**Exercise: comparing density of states near the Fermi level and maximum atomic spin moment across point defects in crystals that contain manganese**

The table below lists the density of states near the Fermi level and maximum atomic spin moment of 14 point defects in crystals that contain manganese, all calculated with r2SCAN in VASP 6.6.1. These calculations start from structures that had already been relaxed with PBEsol.

```json
[
  {"crystal": "Mn2AlB2", "crystal structure": "Cmmm", "defect": "25% C", "DOS within 0.4 eV of the Fermi level (states/eV per atom)": 0.45, "max. spin moment of an atom (μB)": 1.72},
  {"crystal": "MnAlGe", "crystal structure": "P4/nmm", "defect": "Al vacancy, cell of 23 atoms", "DOS within 0.4 eV of the Fermi level (states/eV per atom)": 0.41, "max. spin moment of an atom (μB)": 2.43},
  {"crystal": "ScMnAsO", "crystal structure": "P4/nmm", "defect": "Cd-doped, cell of 32 atoms", "DOS within 0.4 eV of the Fermi level (states/eV per atom)": 0.44, "max. spin moment of an atom (μB)": 2.45},
  {"crystal": "MnCrAs", "crystal structure": "P4/nmm", "defect": "Fe-doped, cell of 24 atoms", "DOS within 0.4 eV of the Fermi level (states/eV per atom)": 0.63, "max. spin moment of an atom (μB)": 3.55},
  {"crystal": "MnZn", "crystal structure": "CsCl type", "defect": "25% Ni", "DOS within 0.4 eV of the Fermi level (states/eV per atom)": 0.51, "max. spin moment of an atom (μB)": 3.55},
  {"crystal": "SrMn2As2", "crystal structure": "P-3m1", "defect": "Ge-doped, cell of 30 atoms", "DOS within 0.4 eV of the Fermi level (states/eV per atom)": 0.73, "max. spin moment of an atom (μB)": 3.64},
  {"crystal": "MnFeNi6", "crystal structure": "P4/mmm", "defect": "16.7% Li, −2% biaxial strain in the (001) plane", "DOS within 0.4 eV of the Fermi level (states/eV per atom)": 0.52, "max. spin moment of an atom (μB)": 3.69},
  {"crystal": "MnFeNi4Pd2", "crystal structure": "P4/mmm", "defect": "25% Cu, +0.5% biaxial strain in the (001) plane", "DOS within 0.4 eV of the Fermi level (states/eV per atom)": 0.53, "max. spin moment of an atom (μB)": 3.83},
  {"crystal": "LiMnAs", "crystal structure": "P4/nmm", "defect": "Mn-on-As antisite, cell of 24 atoms", "DOS within 0.4 eV of the Fermi level (states/eV per atom)": 0.26, "max. spin moment of an atom (μB)": 3.92},
  {"crystal": "MnPt3", "crystal structure": "Cu3Au type", "defect": "Ni-doped, cell of 32 atoms", "DOS within 0.4 eV of the Fermi level (states/eV per atom)": 0.65, "max. spin moment of an atom (μB)": 3.98},
  {"crystal": "MnNi2Sb", "crystal structure": "Heusler", "defect": "Sb vacancy, cell of 31 atoms", "DOS within 0.4 eV of the Fermi level (states/eV per atom)": 0.52, "max. spin moment of an atom (μB)": 4.00},
  {"crystal": "Sc2MnPt9", "crystal structure": "P4/mmm", "defect": "N interstitial, cell of 25 atoms", "DOS within 0.4 eV of the Fermi level (states/eV per atom)": 0.57, "max. spin moment of an atom (μB)": 4.07},
  {"crystal": "MnAu", "crystal structure": "CsCl type", "defect": "Mn-on-Au antisite, cell of 32 atoms", "DOS within 0.4 eV of the Fermi level (states/eV per atom)": 0.49, "max. spin moment of an atom (μB)": 4.11},
  {"crystal": "CaMg14Mn", "crystal structure": "Amm2", "defect": "Mg vacancy (site 6 of 7), cell of 31 atoms", "DOS within 0.4 eV of the Fermi level (states/eV per atom)": 0.43, "max. spin moment of an atom (μB)": 4.12}
]
```

The largest maximum atomic spin moment in the table is that of the Mg vacancy in CaMg14Mn, at 4.12 μB. At the other end stands Mn2AlB2 with 25% C, with 1.72 μB. In this table, the density of states near the Fermi level and the maximum atomic spin moment show no clear relation.